## Computed band gap, ionisation energy and electron affinity of films with (001) faces

GPAW 26.7.0 was used to compute the band gap, ionisation energy and electron affinity of 18 films with (001) faces with WC. The table collects the results. The crystal structures were relaxed beforehand with a different method, PBE.

| crystal | crystal structure | film | band gap (eV) | ionisation energy (eV) | electron affinity (eV) |
|---|---|---|---|---|---|
| MgF2(001) | rutile | 6.2 Å | 6.29 | 8.31 | 2.024 |
| TaAlO4(001) | C2/m | 6.2 Å | 4.26 | 6.88 | 2.617 |
| LiAlO2(001) | P4_12_12 | 9.4 Å | 3.77 | 6.32 | 2.545 |
| SiO2(001) | P4_12_12 | 5.3 Å | 3.66 | 7.74 | 4.082 |
| MgSiO3(001) | – | 7 Å, O at the surface | 3.29 | 6.69 | 3.407 |
| NbAlO4(001) | C2/m | 18.7 Å | 2.99 | 7.00 | 4.019 |
| TeO2(001) | P2_12_12_1 | 17.6 Å | 2.94 | 6.97 | 4.028 |
| HfTiO4(001) | P2_1/c | 10.4 Å | 2.53 | 6.62 | 4.094 |
| MgTi2O5(001) | Cmcm | 10.1 Å | 2.02 | 6.18 | 4.157 |
| KNaSe(001) | Pnma | 8.8 Å | 1.82 | 3.33 | 1.508 |
| Mg3Si3S2O7(001) | – | 7 Å, S at the surface | 1.68 | 6.01 | 4.330 |
| TiO2(001) | – | 7 Å, O at the surface | 1.40 | 6.30 | 4.898 |
| Si(001) | diamond | 10.9 Å, H-capped | 1.12 | 5.00 | 3.884 |
| BiS2(001) | C2/m | 22.0 Å | 1.09 | 4.90 | 3.815 |
| Ti3S2O4(001) | – | 7 Å, S at the surface | 0.98 | 6.91 | 5.930 |
| Mg3Si3Se2O7(001) | – | 7 Å, Se at the surface | 0.97 | 4.93 | 3.954 |
| PbSe(001) | rock salt | 15.5 Å | 0.65 | 4.60 | 3.948 |
| Ti3Se2O4(001) | – | 7 Å, Se at the surface | 0.54 | 6.17 | 5.630 |

- The ionisation energy and the band gap tend to rise together. Where the ionisation energy is higher, the band gap is usually larger too.
- The tendency does not hold for Ti3S2O4(001) and MgTi2O5(001). With 6.91 eV against 6.18 eV, Ti3S2O4(001) has the higher ionisation energy, but with 0.98 eV against 2.02 eV, its band gap is smaller.
- TaAlO4(001) and Ti3S2O4(001) nearly match in ionisation energy (6.88 eV and 6.91 eV). Their band gap values, 4.26 eV and 0.98 eV, are far apart.